# Calculated transverse speed of sound and shear modulus of crystals of space group C222_1

This table lists the transverse speed of sound and shear modulus of 14 crystals of space group C222_1, calculated with PBEsol in the unnamed plane-wave code.

```
crystal     transverse speed of sound (km/s)  shear modulus (GPa)
AlGa2AsN2                                3.6                69.70
AlGa2AsP2                                3.4                47.39
NaLiAl2O4                                4.0                42.95
AlIn2Sb3                                 2.1                23.36
Ga2CuPSeS                                2.8                38.72
AlGa2Sb3                                 2.4                30.55
AlGaInSb2P                               2.5                30.45
SiCO4                                    4.7                63.95
AlPO4                                    3.6                28.48
SnSiO4                                   2.1                15.83
GaPO4                                    2.7                23.67
AlGa2Sb2As                               2.6                33.60
NaLiGa2Se4                               1.5                 8.53
NaLiAl2S4                                2.5                12.28
```

Among these, SiCO4 has the highest transverse speed of sound (4.7 km/s) and NaLiGa2Se4 has the lowest transverse speed of sound (1.5 km/s). In most cases, the crystals with a higher transverse speed of sound also show a higher shear modulus. AlPO4 and AlGa2Sb2As go against the trend. With 3.6 km/s against 2.6 km/s, AlPO4 has the higher transverse speed of sound, yet its shear modulus of 28.48 GPa is lower than the 33.60 GPa of AlGa2Sb2As. The 5 crystals that contain oxygen have a mean transverse speed of sound of 3.4 km/s, the others one of 2.6 km/s.